**Results for crystals that contain manganese, degree of spin polarisation near the Fermi level, maximum atomic spin moment and density of states near the Fermi level**

Here are the calculated degree of spin polarisation near the Fermi level, maximum atomic spin moment and density of states near the Fermi level for 7 crystals that contain manganese, obtained with PBE in GPAW. Before these calculations, the structures were relaxed with PBEsol, a different method.

| crystal | structure | degree of spin polarisation (%) | max. spin moment of an atom (μB) | DOS within 0.2 eV of the Fermi level (states/eV per atom) |
|---|---|---|---|---|
| Mn3Co3Sn2 | P-4m2 | 49.6 | 2.834 | 1.1 |
| MnFe3 | R-3m | 48.3 | 2.024 | 1.1 |
| MnCo | CsCl type | 81.1 | 2.669 | 0.9 |
| MnCrBiP | P3m1 | 5.3 | 2.392 | 0.7 |
| CaHfMn4Si4 | C2/m | 12.6 | 1.827 | 0.5 |
| MnAlGe | P4/nmm | 39.9 | 1.793 | 0.5 |
| MnReS4 | P2/m | 15.3 | 0.935 | 0.3 |

- Of the crystals in the table, Mn3Co3Sn2 has the largest maximum atomic spin moment, 2.834 μB, and MnReS4 the smallest maximum atomic spin moment, 0.935 μB.
- As a tendency, a higher density of states near the Fermi level goes with a larger maximum atomic spin moment.
- Compare MnFe3 with MnCo: density of states near the Fermi level 1.1 states/eV per atom against 0.9 states/eV per atom, maximum atomic spin moment 2.024 μB against 2.669 μB. The density of states near the Fermi level of MnFe3 is higher, and still its maximum atomic spin moment is smaller.